Band gaps of crystals of space group Amm2

Calculations with LDA, run in SIESTA 5.4.2, provide the band gaps of the 8 crystals of space group Amm2 in the table below. Before these calculations, the crystal structures were relaxed with PBE. The formula alone fixes the mean atomic mass, so this column does not depend on the calculations. Band gaps calculated with LDA are usually smaller than measured ones.

| crystal | mean atomic mass (u) | band gap (eV) |
|---|---|---|
| MgHgO2 | 64 | 0.000 |
| TiTaNb5Ru7 | 100 | 0.000 |
| KYZr2O6 | 41 | 3.522 |
| NaYZr2O6 | 39 | 3.258 |
| MgZnO2 | 30 | 1.768 |
| LiYZr2O6 | 37 | 3.344 |
| MgCd2CuO4 | 47 | 0.000 |
| Hf3Ti2NbN6 | 67 | 0.000 |

The mean atomic mass and the band gap tend to move in opposite directions: a higher mean atomic mass usually comes with a smaller band gap. Compare KYZr2O6 with MgZnO2: the mean atomic mass is 41 u for KYZr2O6 and 30 u for MgZnO2, while the band gap is 3.522 eV and 1.768 eV. So the crystal with the higher mean atomic mass here has the larger band gap. The mean band gap is 3.375 eV among the 3 crystals that contain zirconium, compared with 0.354 eV among the others. When one element moves down its group and the rest stays the same, the band gap changes direction along the way: LiYZr2O6 3.344 eV, NaYZr2O6 3.258 eV, KYZr2O6 3.522 eV.